What follows is a table of 7 crystals of space group Pm-3n. The density, Young's modulus and lattice parameter a in it were calculated at the PBE level with the unnamed code.

| crystal | density (g/cm³) | Young's modulus (GPa) | a (Å) |
|---|---|---|---|
| Cr3Si | 6.65 | 386.24 | 4.513 |
| Mo3Ge | 9.83 | 304.91 | 4.957 |
| Nb3Si | 7.63 | 212.43 | 5.112 |
| MgNi3O4 | 5.77 | 192.95 | 5.340 |
| ZnNi3O4 | 6.60 | 167.25 | 5.356 |
| Ni3HgO4 | 8.62 | 167.86 | 5.538 |
| ZnPd3O4 | 7.85 | 97.90 | 5.747 |

The highest Young's modulus in the table belongs to Cr3Si (386.24 GPa). The lowest belongs to ZnPd3O4 (97.90 GPa). On the whole, lattice parameter a and Young's modulus move in opposite directions here. Where the lattice parameter a is larger, the Young's modulus is usually lower. For Ni3HgO4 and ZnNi3O4, the lattice parameter a is 5.538 Å and 5.356 Å, and the Young's modulus is 167.86 GPa and 167.25 GPa. Here the crystal with the larger lattice parameter a has the higher Young's modulus, against the tendency. Among the 4 crystals that contain oxygen, the mean Young's modulus is 156.49 GPa. The remaining crystals give 301.19 GPa.